Results for crystals of space group Pc: lattice parameter b and band gap

Using CP2K 2026.2 with PBE, we computed lattice parameter b and band gap for 8 crystals of space group Pc. The values follow.

```
crystal    b (Å)  band gap (eV)
Ti2SiGe3   5.022           0.00
ZrNbO4     5.232           0.00
HfWO4      5.040           0.00
YTaSiGe    5.389           0.00
HfSnS4     6.376           0.21
ZrHfSe4    6.742           0.73
AlGaIn2N4  6.788           0.77
WMoO6      5.454           1.69
```

Broadly, a crystal with a larger band gap also has a larger lattice parameter b. This does not hold for WMoO6 and ZrHfSe4. Although WMoO6 has the larger band gap (1.69 eV against 0.73 eV), its lattice parameter b of 5.454 Å is smaller than the 6.742 Å of ZrHfSe4.